### Calculated lattice parameter b and lattice parameter a of crystals of space group Fmm2 that contain fluorine

Calculated values (PBE, CP2K 2026.2) of the lattice parameter b and lattice parameter a for 6 crystals of space group Fmm2 that contain fluorine follow.

```
crystal     b (Å)  a (Å)
Ca2Ru2N3F3  13.24  7.529
Ru2Pb2N3F3  13.27  7.556
Sr2Ru2N3F3  13.30  7.579
Ba2Rh2N3F3  13.72  7.899
Ba2Ir2N3F3  14.17  7.831
Ba2Ru2N3F3  14.37  7.722
```

The tendency is clear but not strict: a larger lattice parameter a usually means a larger lattice parameter b. Compare Ba2Rh2N3F3 with Ba2Ru2N3F3: lattice parameter a 7.899 Å against 7.722 Å, lattice parameter b 13.72 Å against 14.37 Å. The lattice parameter a of Ba2Rh2N3F3 is larger, yet its lattice parameter b is smaller. Averaged over the 3 crystals that contain barium, the lattice parameter a is 7.817 Å. For the remaining crystals it is 7.555 Å. The largest lattice parameter a in the table belongs to Ba2Rh2N3F3 (7.899 Å), the smallest to Ca2Ru2N3F3 (7.529 Å).